# Results for crystals that contain samarium: net spin moment per atom, degree of spin polarisation near the Fermi level, density and volume per atom

We look at 6 crystals that contain samarium in this table. The net spin moment per atom, degree of spin polarisation near the Fermi level, density and volume per atom were calculated with PBE, using VASP 6.6.1.

```
crystal,structure,net moment per atom (μB),degree of spin polarisation (%),density (g/cm³),volume per atom (Å³)
CaSm,R-3m,3.3,77,3.90,40.57
LaSm,R-3m,3.3,65,6.48,37.08
SmAl2Pd2,I4/mmm,1.2,67,6.99,19.82
SmGa2Pd2,I4/mmm,1.2,68,8.52,19.60
SmGa3Pt,I-4m2,1.2,75,9.36,19.67
SmGa3Au,I-4m2,1.2,81,8.96,20.63
```

Compare the volume per atom with the net spin moment per atom. On the whole, a larger volume per atom comes with a larger net spin moment per atom. The 3 crystals that contain gallium have a mean volume per atom of 19.97 Å³. For the others the mean is 32.49 Å³. CaSm has the largest volume per atom in the table, at 40.57 Å³. SmGa2Pd2 has the smallest volume per atom, at 19.60 Å³.

The method PBE usually gives volumes slightly larger than measured, so its densities come out slightly too low.